Young's modulus and volume per atom across crystals that contain silver

What follows are the calculated Young's modulus and volume per atom of 10 crystals that contain silver. The method was PET-OMat-S, and the program was UPET.

| crystal | structure | Young's modulus (GPa) | volume per atom (Å³) |
|---|---|---|---|
| In6Ni2CuAg3Au3 | R3 | 49 | 19.78 |
| Ti2AlAg | P4/mmm | 129 | 16.64 |
| Ag4PtIr3 | P-6m2 | 165 | 16.04 |
| CdAg2PbTeS3 | Cm | 34 | 28.11 |
| Ca3Ag2AuSb2P | Pm | 69 | 23.43 |
| Ag2Au3Pt5 | P1 | 101 | 16.62 |
| Ag2Au3Bi | R32 | 58 | 19.93 |
| MgAlAg2 | Heusler | 69 | 17.28 |
| Co2Cu2Ag | R3m | 137 | 12.75 |
| Al3NiAg | P3m1 | 159 | 15.68 |

The Young's modulus is highest for Ag4PtIr3 (165 GPa) and lowest for CdAg2PbTeS3 (34 GPa). There is a clear tendency here. The volume per atom is usually smaller when the Young's modulus is higher. Ag4PtIr3 and Co2Cu2Ag go against this tendency. Ag4PtIr3 has the higher Young's modulus, 165 GPa against 137 GPa. Yet its volume per atom is larger, 16.04 Å³ against 12.75 Å³. Crystals that contain gold number 4 here. They have a mean Young's modulus of 69 GPa, while the others have one of 116 GPa.